# Formation energy, mean nearest-neighbour distance and density for crystals that contain tungsten

We calculated the formation energy, mean nearest-neighbour distance and density of 6 crystals that contain tungsten. The method was r2SCAN, and the program was VASP. The results are in the table.

```
crystal             formation energy (eV/atom)  mean nearest-neighbour distance (Å)  density (g/cm³)
IrWO5 (Amm2)                            -1.497                                 1.89             8.22
ZrWMoN3 (Cmc2_1)                        -0.808                                 2.18            10.59
HfWMo2N4 (C2/m)                         -0.742                                 2.18            12.09
TaWMoN3 (Amm2)                          -0.656                                 2.18            13.37
ZrWSn2Se4S4 (C2/m)                      -0.712                                 2.54             5.22
WSiGe (Amm2)                            -0.061                                 2.62            11.06
```

We saw a tendency in the table. Where the formation energy was higher, the mean nearest-neighbour distance was mostly larger too. The tendency failed for TaWMoN3 and ZrWSn2Se4S4. TaWMoN3 had a higher formation energy (-0.656 eV/atom against -0.712 eV/atom). But its mean nearest-neighbour distance of 2.18 Å was smaller than the 2.54 Å of ZrWSn2Se4S4. The largest mean nearest-neighbour distance belonged to WSiGe. It came to 2.62 Å. The smallest belonged to IrWO5, at 1.89 Å.

Whether each crystal can be made was not settled by these calculations. Some are paper crystals only.